The table lists work function, density of states near the Fermi level, mean nearest-neighbour distance and surface energy for 13 films that contain niobium, calculated with r2SCAN in the unnamed code.

```
crystal,crystal structure,film,work function (eV),DOS within 0.2 eV of the Fermi level (states/eV per atom),mean nearest-neighbour distance (Å),surface energy (J/m²)
NbRh(101),P4/mmm,6.8 Å,4.60,1.1,2.72,2.43
TiNbMo2(010),Imm2,6.7 Å,4.56,1.2,2.64,2.66
NbAl3(100),I4/mmm,5.8 Å,4.45,0.6,2.70,2.18
Nb2Ni(101),I4/mcm,11.4 Å,4.14,1.1,2.53,2.64
Nb2AlC(10-10),P6_3/mmc,10.7 Å,4.09,0.5,2.31,2.97
YNbBe2Si2(11-20),P-3m1,3.7 Å,4.07,0.8,2.36,2.03
TiTaNbC3(11-20),P3m1,4.6 Å,3.97,0.5,2.14,3.71
TaNbN(100),P4/nmm,4.7 Å,3.76,0.7,2.07,2.65
TiNb2N3(010),Cmcm,22.9 Å,3.72,0.4,2.16,2.22
TiNb2Mo3(101),P4/mmm,12.0 Å,3.62,1.0,2.67,2.85
Nb4C3(11-20),R-3m,7.8 Å,3.56,0.5,2.10,3.28
NbC(10-10),NiAs type,16.2 Å,3.53,0.4,2.21,2.64
TiNbCN(010),C2/m,7.7 Å,3.45,0.4,2.08,3.10
```

Of all entries, NbRh(101) has the largest work function (4.60 eV) and TiNbCN(010) the smallest work function (3.45 eV). Crystals with a higher density of states near the Fermi level mostly have a larger work function as well. An exception appears with TiNb2Mo3(101) (density of states near the Fermi level 1.0 states/eV per atom, work function 3.62 eV) and Nb2AlC(10-10) (density of states near the Fermi level 0.5 states/eV per atom, work function 4.09 eV): the crystal with the higher density of states near the Fermi level, TiNb2Mo3(101), has the smaller work function.